**Crystals of space group C2/m: maximum atomic spin moment and volume per atom**

This table records the maximum atomic spin moment and volume per atom obtained for 10 crystals of space group C2/m. All values were calculated with PBE in VASP 6.6.1. The calculations did not settle whether every crystal listed can be made. Some are known only on paper.

\begin{tabular}{lrr}
\hline
crystal & max. spin moment of an atom (μB) & volume per atom (Å³) \\
\hline
FeNi2B3 & 0.7 & 8.01 \\
TiNbV2O8 & 1.3 & 10.78 \\
Fe11Mo6B5 & 2.2 & 10.99 \\
Ni4Au2Si7 & 0.0 & 14.11 \\
CoW2AsP2 & 0.0 & 14.62 \\
Ti3V3Ge5 & 0.0 & 15.00 \\
Ti6CoAs4 & 0.0 & 15.67 \\
Ni4Au2Ge7 & 0.0 & 16.15 \\
Nb6CrAs4 & 2.5 & 17.05 \\
NaZn3CrSi & 3.0 & 17.86 \\
\hline
\end{tabular}

In these results, volume per atom and maximum atomic spin moment did not appear to be related in any clear way.